For 10 crystals that contain germanium, effective electron mass, band gap and effective hole mass were calculated with PBEsol in PySCF 2.15.1. The table sums up what came out. Before these calculations, the structures were relaxed with a different method, r2SCAN.

```
crystal,structure,electron mass (mₑ),band gap (eV),hole mass (mₑ)
CsGeCl3,cubic perovskite,0.1,0.731,0.08
CsGeBr3,cubic perovskite,0.1,0.440,0.04
Sr2HfGeO6,Fm-3m,0.4,4.472,1.10
CsGeI2Br,P4/mmm,0.1,0.395,0.04
GeC,P6_3mc,0.3,2.205,0.47
AlGeP,P3m1,0.3,0.603,0.16
TaIrGe,half-Heusler,0.3,0.900,0.65
SiGe4SnN8,Pm,0.3,1.983,1.37
CsGeI3,cubic perovskite,0.1,0.403,0.04
La6Ag2SiGeS14,P3,0.8,1.797,1.10
```

The band gap is largest for Sr2HfGeO6, at 4.472 eV, and smallest for CsGeI2Br, at 0.395 eV. In most cases a larger effective hole mass goes along with a larger band gap. Compare La6Ag2SiGeS14 with GeC: La6Ag2SiGeS14 has the larger effective hole mass, 1.10 mₑ against 0.47 mₑ, and still its band gap is smaller, 1.797 eV against 2.205 eV. Taking the 4 crystals that contain caesium as one group, their mean band gap is 0.492 eV, while the rest of the table averages 1.993 eV.